Volume per atom and density in crystals of space group P6mm

Here we compare volume per atom and density for 16 crystals of space group P6mm. The values come from calculations with PBE, run in VASP 6.6.1. Mean atomic mass needs no calculation. The formula alone gives it.

\begin{tabular}{lrrr}
\hline
crystal & mean atomic mass (u) & volume per atom (Å³) & density (g/cm³) \\
\hline
AuW2N3 & 101.11 & 11.74 & 14.3 \\
Li3Hf3Pb & 109.07 & 19.41 & 9.3 \\
NaHf3NbBi3 & 159.79 & 29.25 & 9.1 \\
Mo3H & 72.21 & 15.00 & 8.0 \\
WC3 & 54.97 & 12.76 & 7.2 \\
IrRuSi3 & 75.51 & 18.34 & 6.8 \\
Zr3NbTe2 & 103.63 & 25.69 & 6.7 \\
Sn2TeO3 & 68.84 & 20.08 & 5.7 \\
SiGe3Sn2 & 80.57 & 24.70 & 5.4 \\
TiIn2Te3 & 110.05 & 34.63 & 5.3 \\
In3As & 104.85 & 33.65 & 5.2 \\
GaInN & 66.18 & 24.96 & 4.4 \\
Be4Se3 & 38.99 & 17.06 & 3.8 \\
Sc3BN2 & 28.95 & 13.03 & 3.7 \\
AlB3P4 & 22.91 & 13.58 & 2.8 \\
BeB3N3 & 11.92 & 10.82 & 1.8 \\
\hline
\end{tabular}

Compare the two ends. AuW2N3 shows the highest density, 14.3 g/cm³. BeB3N3 shows the lowest density, 1.8 g/cm³. As a rule, a higher density goes with a higher mean atomic mass. Some crystals may not follow it. Not every crystal fits. Mo3H has a higher density than TiIn2Te3 (8.0 g/cm³ against 5.3 g/cm³), but a lower mean atomic mass (72.21 u against 110.05 u). The volume per atom of TiIn2Te3 is 34.63 Å³. For Mo3H it is 15.00 Å³. This difference is the reason TiIn2Te3 is less dense, even with its heavier atoms. Density is mean atomic mass divided by volume per atom. Of the crystals listed, 3 contain boron. On average their density is 2.8 g/cm³, against 7.0 g/cm³ for the rest.